Below, the mean nearest-neighbour distance, band gap and surface energy of 10 films with (11-20) faces are shown. These values were obtained from r2SCAN calculations in the unnamed plane-wave code.

```
crystal,crystal structure,film,mean nearest-neighbour distance (Å),band gap (eV),surface energy (J/m²)
PbTe(11-20),NiAs type,6.7 Å,3.18,0.00,0.4
ZrWC2(11-20),P-6m2,6.2 Å,2.09,0.00,3.3
GaInAs2(11-20),P3m1,10.3 Å,2.49,1.25,0.5
MgBe2As2(11-20),P-3m1,7.5 Å,2.32,1.53,0.8
MgTe(11-20),NiAs type,10.5 Å,2.86,1.66,0.5
ZnInAsTe(11-20),R3m,4.3 Å,2.49,1.99,0.4
GaAlP2(11-20),P3m1,7.6 Å,2.32,2.20,0.9
HfCdO3(11-20),R3c,5.5 Å,2.03,2.52,1.3
MgZnSe2(11-20),R3m,16.6 Å,2.46,2.58,0.5
Ca2BrCl3(11-20),P-6m2,11.8 Å,2.66,4.74,0.1
```

The mean nearest-neighbour distance ranges from 2.03 Å for HfCdO3(11-20) to 3.18 Å for PbTe(11-20). Crystals with a larger mean nearest-neighbour distance mostly have a lower surface energy. This is a tendency, not a strict rule. MgTe(11-20) is an exception. Its mean nearest-neighbour distance is larger than that of ZnInAsTe(11-20) (2.86 Å against 2.49 Å). Yet its surface energy, 0.5 J/m², is higher than that of ZnInAsTe(11-20), 0.4 J/m².